The minimum direct gaps of 6 crystals of space group Pmm2 were calculated with rev-vdW-DF2. The program was VASP 6.6.1. The results are in the table. The structures used here come from an earlier relaxation with PBE. The mean atomic mass does not come from the calculations. It is found from the formula alone.

```
crystal,mean atomic mass (u),minimum direct gap (eV)
Si11Ge,32,0.70
SrCaTi2O6,32,2.35
Si11Sn,36,0.32
Ba3ZrTi2O9,50,2.55
SrCaHf2O6,58,4.08
Hf3TiO8,59,2.76
```

There is a trend. A higher mean atomic mass tends to go with a larger minimum direct gap. Not every pair follows the trend. Take Si11Sn and SrCaTi2O6, with a mean atomic mass of 36 u and 32 u. The minimum direct gap values are 0.32 eV and 2.35 eV. So the minimum direct gap of Si11Sn is smaller, against the trend.